# Mean nearest-neighbour distance, density and formation energy for a set of crystals of space group C2/m

For 12 crystals of space group C2/m, the mean nearest-neighbour distance, density and formation energy below were computed with LDA using Quantum ESPRESSO.

```
crystal      mean nearest-neighbour distance (Å)  density (g/cm³)  formation energy (eV/atom)
K3La2YTe6                                  3.161             4.96                       -1.45
Sr2ZrHfS4O2                                2.347             5.24                       -2.52
Sb4Te3S3                                   2.777             5.97                       -0.20
Y2Sc2InN5                                  2.264             6.06                       -1.73
MgZn2O3                                    2.091             6.07                       -2.09
HfTiN2                                     2.126            10.33                       -2.17
Nb4ZnPt                                    2.769            10.74                       -0.11
CoNi2Pd3                                   2.553            11.07                        0.10
Co4Ru3                                     2.447            11.40                        0.15
NbW2Mo3                                    2.702            13.39                       -0.06
Nb2W3Mo2                                   2.717            14.03                       -0.07
W6C5                                       2.130            16.52                        0.06
```

The formation energy ranges from -2.52 eV/atom for Sr2ZrHfS4O2 to 0.15 eV/atom for Co4Ru3. Where the formation energy is higher, the density tends to be higher too. K3La2YTe6 goes against this: its formation energy is higher than that of HfTiN2 (-1.45 eV/atom against -2.17 eV/atom), yet its density is lower (4.96 g/cm³ against 10.33 g/cm³). CoNi2Pd3 and Nb2W3Mo2 form one more exception, as CoNi2Pd3 has the higher formation energy of the two (0.10 eV/atom and -0.07 eV/atom) but a lower density (11.07 g/cm³ and 14.03 g/cm³). Mean formation energy: -0.02 eV/atom for the 3 crystals that contain tungsten, -1.11 eV/atom for the rest.